For 14 crystals of space group R3m, this entry gives mean nearest-neighbour distance and density as obtained from PET-OMAD-S calculations in UPET. Only the formula is needed for the mean atomic mass, which is therefore not a result of the calculations.

```
crystal     mean nearest-neighbour distance (Å)  mean atomic mass (u)  density (g/cm³)
Y2ScInN4                                  2.335                    49            6.266
SiGe9                                     2.436                    68            5.039
Al2GaIn2N5                                1.947                    42            5.579
ZnInSbTe                                  2.678                   107            5.662
Ge2Sn5C3                                  2.350                    77            6.345
MgTe                                      2.786                    76            3.783
TaNbVC2                                   2.127                    70            9.893
Ga5AsP4                                   2.361                    55            4.413
Zn3Cd2SeS4                                2.367                    63            4.746
Y2Sc2InN5                                 2.316                    45            5.938
Ga2CS                                     2.064                    46            4.828
Al2CS                                     2.035                    25            2.658
CoNiMoSi3                                 2.318                    50            6.182
In2CS                                     2.275                    68            5.514
```

The mean nearest-neighbour distance ranges from 1.947 Å for Al2GaIn2N5 to 2.786 Å for MgTe. In most cases, a crystal whose mean nearest-neighbour distance is larger also has a higher mean atomic mass. Y2ScInN4 runs against this tendency: its mean nearest-neighbour distance of 2.335 Å is larger than that of TaNbVC2 (2.127 Å), yet its mean atomic mass, 49 u, is lower than the 70 u of TaNbVC2.